Calculated minimum optical phonon frequency, maximum atomic spin moment and density of crystals of space group P-3m1 that contain oxygen

This table holds calculated values of the minimum optical phonon frequency, maximum atomic spin moment and density for 6 crystals of space group P-3m1 that contain oxygen. All calculations used PBEsol and were run in the unnamed code.

| crystal | min. optical phonon at Γ (cm⁻¹) | max. spin moment of an atom (μB) | density (g/cm³) |
|---|---|---|---|
| Gd2SeO2 | 103.0 | 6.8 | 8.07 |
| Gd2O3 | 103.0 | 6.8 | 8.69 |
| Sr2VGeO6 | -68.0 | 0.8 | 5.23 |
| Sr2CrGeO6 | -73.1 | 1.6 | 5.31 |
| Sr2MnSnO6 | -118.2 | 2.4 | 5.33 |
| Sr2MnPbO6 | -131.9 | 2.4 | 6.02 |

The maximum atomic spin moment and the density broadly follow each other in this table: where one is larger, the other is mostly higher. The highest density belongs to Gd2O3, at 8.69 g/cm³. The lowest belongs to Sr2VGeO6, at 5.23 g/cm³. A negative phonon frequency in this table should be read as an imaginary frequency. Its presence means the structure, as it stands, is not a stable one.